# Computed density, lattice parameter a and Fermi velocity across crystals of the WC type

Calculations with PBEsol, carried out in GPAW 26.7.0, give the density, lattice parameter a and Fermi velocity of the 13 crystals of the WC type listed below.

| crystal | density (g/cm³) | a (Å) | mean Fermi velocity (×10⁵ m/s) |
|---|---|---|---|
| CdPb | 10.168 | 3.3797 | 12.171 |
| SnSb | 7.618 | 3.2492 | 12.001 |
| CdAu | 14.018 | 3.0405 | 11.293 |
| SiC | 3.701 | 2.8439 | 10.746 |
| GaN | 6.881 | 2.9558 | 5.010 |
| NbRu | 10.511 | 2.8487 | 4.035 |
| LuTe | 9.461 | 3.9475 | 3.864 |
| CuRu | 10.782 | 2.6079 | 3.685 |
| ZrCu | 7.474 | 3.0079 | 3.520 |
| TiTa | 10.914 | 2.8889 | 3.287 |
| HfCr | 11.059 | 3.0424 | 3.198 |
| NiAg | 10.155 | 2.6841 | 3.032 |
| YTe | 6.372 | 4.0376 | 2.741 |

No clear relation between lattice parameter a and density appears in this table. At one end of the range lies YTe, with a lattice parameter a of 4.0376 Å. At the other lies CuRu, with 2.6079 Å.